Electron affinity, minimum direct gap and ionisation energy across films that contain oxygen

For 7 films that contain oxygen, the electron affinity, minimum direct gap and ionisation energy were calculated with PBE. The calculations were run in CP2K 2026.2, and the results are collected in the table below. The structures were not relaxed at the level used here. They were relaxed beforehand with r2SCAN.

| crystal | crystal structure | film | electron affinity (eV) | minimum direct gap (eV) | ionisation energy (eV) |
|---|---|---|---|---|---|
| SnO2(0001) | P3_221 | 14.6 Å | 5.47 | 1.803 | 7.26 |
| Ta2O5(010) | Cmmm | 19.5 Å | 4.59 | 1.996 | 5.58 |
| SiO2(110) | I-42d | 7.1 Å | 3.98 | 4.106 | 8.05 |
| LuGaO3(11-20) | R3c | 10.8 Å | 3.80 | 2.805 | 6.59 |
| ZrO2(100) | P4_2/nmc | 3.6 Å | 2.66 | 3.704 | 6.26 |
| CsAuO(100) | Cmcm | 11.6 Å | 1.60 | 1.187 | 2.79 |
| LaYO3(11-20) | P-3m1 | 7.5 Å | 1.27 | 2.810 | 4.06 |

The electron affinity ranges from 1.27 eV for LaYO3(11-20) to 5.47 eV for SnO2(0001). The ionisation energy and the electron affinity tend to increase together. The tendency does not hold for LuGaO3(11-20) and Ta2O5(010). Of the two, LuGaO3(11-20) has the higher ionisation energy, at 6.59 eV compared with 5.58 eV. Its electron affinity, however, is smaller: 3.80 eV compared with 4.59 eV.